**Crystals of space group I-42m, density of states near the Fermi level and density**

The table gives density of states near the Fermi level and density for 9 crystals of space group I-42m, calculated with PBEsol in the unnamed code.

| crystal | DOS within 0.2 eV of the Fermi level (states/eV per atom) | density (g/cm³) |
|---|---|---|
| MnCu2SnS4 | 0.16 | 4.55 |
| Mn2GaAgTe4 | 0.20 | 5.55 |
| SrCaTa2O6 | 0.26 | 7.73 |
| Cu3SbS4 | 0.26 | 4.83 |
| SrLaTi2O6 | 0.27 | 5.87 |
| ZnCu2PbSe4 | 0.30 | 6.35 |
| Cu3SbSe4 | 0.33 | 5.89 |
| Cu3SbTe4 | 0.38 | 6.29 |
| Cd4Sn3Pb | 0.56 | 8.17 |

Broadly, density of states near the Fermi level rises with density. The tendency fails for SrCaTa2O6 and Cu3SbSe4: density 7.73 g/cm³ against 5.89 g/cm³, density of states near the Fermi level 0.26 states/eV per atom against 0.33 states/eV per atom. The crystal with the higher density, SrCaTa2O6, has the lower density of states near the Fermi level. For the 5 crystals that contain copper, the density averages 5.58 g/cm³. The remaining crystals average 6.83 g/cm³.